Point defects in crystals that contain zirconium: distance to the site's neighbours, density of states near the Fermi level and change in volume per atom

Listed are 11 point defects in crystals that contain zirconium with their distance to the site's neighbours, density of states near the Fermi level and change in volume per atom, as calculated with PBEsol in VASP 6.6.1.

```
crystal     crystal structure                      defect  mean distance to neighbours (Å)  DOS within 0.4 eV of the Fermi level (states/eV per atom)  change in volume (%)
ZrAu2                  I4/mmm  Cd-doped, cell of 27 atoms                             2.92                                                      0.551                  0.64
ZrCo2             cubic Laves                    12.5% Hf                             2.84                                                      1.244                 -0.23
ZrNi2             cubic Laves                    12.5% Ti                             2.84                                                      1.050                 -1.27
Zr2Fe                  I4/mcm  Co-doped, cell of 24 atoms                             2.71                                                      1.089                  0.00
Zr2CuAgSi4              P-4m2  Pt-doped, cell of 32 atoms                             2.55                                                      0.392                 -0.27
Zr2HfCN2                 P3m1                     11.1% P                             2.44                                                      0.292                  1.57
Zr2HfN3                 P-3m1   F-doped, cell of 24 atoms                             2.42                                                      0.337                  1.29
ZrN                 rock salt   B-doped, cell of 32 atoms                             2.30                                                      0.316                  1.20
ZrTa4C5                  R-3m                       20% B                             2.27                                                      0.300                  1.67
ZrHf7N8                 P-6m2                     4.17% C                             2.25                                                      0.241                  0.36
ZrTa2C3                 P-3m1  Ti-doped, cell of 24 atoms                             2.21                                                      0.280                 -0.61
```

Crystals with a larger distance to the site's neighbours generally have a higher density of states near the Fermi level. Cd-doped ZrAu2 departs from this: its distance to the site's neighbours is larger than that of Co-doped Zr2Fe (2.92 Å against 2.71 Å), yet its density of states near the Fermi level is lower (0.551 states/eV per atom against 1.089 states/eV per atom).